# Formation energy, net spin moment per atom and mean nearest-neighbour distance for a set of crystals of three elements

PBE calculations performed in VASP provide the formation energy, net spin moment per atom and mean nearest-neighbour distance of the 11 crystals of three elements collected here.

```
crystal	structure	formation energy (eV/atom)	net moment per atom (μB)	mean nearest-neighbour distance (Å)
GdVO4	I4_1/amd	-3.04	1.17	1.831
Ta2Cu2O7	C2/m	-1.89	0.00	1.864
TaFeO4	C2/m	-2.16	0.83	1.925
Sr2VO4	I4/mmm	-2.77	0.12	2.113
Na2RuO3	C2/m	-1.34	0.33	2.127
MnNiP	Pnma	-0.58	0.73	2.241
Fe2TeS	P-6m2	0.02	1.13	2.427
FeNi9Pt2	Cmmm	-0.07	0.80	2.509
Ti3V2Si3	P6_3/mcm	-0.75	0.00	2.536
Ni9PdPt2	P4/mmm	-0.04	0.61	2.579
Fe3Mo3Sn2	P-6m2	0.16	0.89	2.617
```

A higher formation energy is, for most entries, accompanied by a larger mean nearest-neighbour distance. The trend does not hold for Ta2Cu2O7 and Sr2VO4. Although the formation energy of Ta2Cu2O7, -1.89 eV/atom, is higher than that of Sr2VO4, -2.77 eV/atom, the mean nearest-neighbour distance of Ta2Cu2O7 (1.864 Å) is smaller than that of Sr2VO4 (2.113 Å).

Likewise, Fe2TeS combines a higher formation energy than Ti3V2Si3 (0.02 eV/atom versus -0.75 eV/atom) with a smaller mean nearest-neighbour distance (2.427 Å versus 2.536 Å). The mean nearest-neighbour distance ranges from 1.831 Å for GdVO4 to 2.617 Å for Fe3Mo3Sn2.